What follows are 14 crystals of space group Cm with their band gap and density. Every value comes from our own PBEsol calculations in VASP.

```
crystal        band gap (eV)  density (g/cm³)
Si13Ge                 0.448              2.6
Si10GeSn               0.198              3.1
Al7Ga2As6P3            1.286              3.7
Si4Ge3SnC2             0.000              4.6
TiSn3Te2Se2S4          0.000              5.1
Mg2Cd4Te5Se            0.983              5.1
GaIn3As4               0.000              5.5
Al2GaAu3S6             0.000              5.8
Hf2TiVSi8              0.000              6.4
Mo2AsP3                0.000              6.7
Nb3AlC2N2              0.000              7.0
Ta3V3AsP5              0.000              8.8
Zr2Hf3C4N              0.000             10.6
HfWN2                  0.000             15.1
```

On the whole, the band gap goes down as the density goes up. Expect some exceptions. For Al7Ga2As6P3 and Si13Ge the rule breaks down. The density is 3.7 g/cm³ for Al7Ga2As6P3 and 2.6 g/cm³ for Si13Ge, while the band gap is 1.286 eV for Al7Ga2As6P3 and 0.448 eV for Si13Ge, so the band gap of Al7Ga2As6P3 is larger.

The density ranges from 2.6 g/cm³ for Si13Ge up to 15.1 g/cm³ for HfWN2. The mean density is 10.9 g/cm³ among the 3 crystals that contain nitrogen and 5.2 g/cm³ among the rest.